**Work function and density of states near the Fermi level for a set of films that contain tungsten**

The table lists the work function and density of states near the Fermi level of 11 films that contain tungsten, calculated with rSCAN in GPAW. The geometries used here had been relaxed with PBE.

| crystal | crystal structure | film | work function (eV) | DOS within 0.2 eV of the Fermi level (states/eV per atom) |
|---|---|---|---|---|
| WSiGe(110) | – | 12 Å, Ge at the surface | 4.43 | 0.57 |
| ReW(010) | – | 9 Å, Re at the surface | 5.14 | 1.00 |
| W5Mo(010) | Cmmm | 4.5 Å | 4.71 | 0.96 |
| NbW2Si6(110) | C2/m | 8.6 Å | 4.84 | 0.41 |
| Nb4W2C3(10-10) | – | 8 Å, W at the surface | 4.14 | 0.66 |
| NbWSi4(100) | C2/m | 4.0 Å | 4.49 | 0.80 |
| WMo3Si8(010) | Immm | 11.8 Å | 4.63 | 0.27 |
| TaW(010) | – | 9 Å, Ta at the surface | 4.95 | 0.77 |
| TaNbW2(010) | – | 9 Å, Nb at the surface | 4.82 | 0.75 |
| W2Si2GeSn(110) | – | 9 Å, Sn at the surface | 4.56 | 0.66 |
| WMoSi4(110) | Cmme | 7.9 Å | 4.94 | 0.40 |

Of the crystals listed, ReW(010) has the largest work function (5.14 eV) and Nb4W2C3(10-10) the smallest work function (4.14 eV). The density of states near the Fermi level varies without clear dependence on the work function in this table. Although TaW(010) and WMoSi4(110) differ little in work function, with 4.95 eV and 4.94 eV, the density of states near the Fermi level is 0.77 states/eV per atom for TaW(010) and 0.40 states/eV per atom for WMoSi4(110).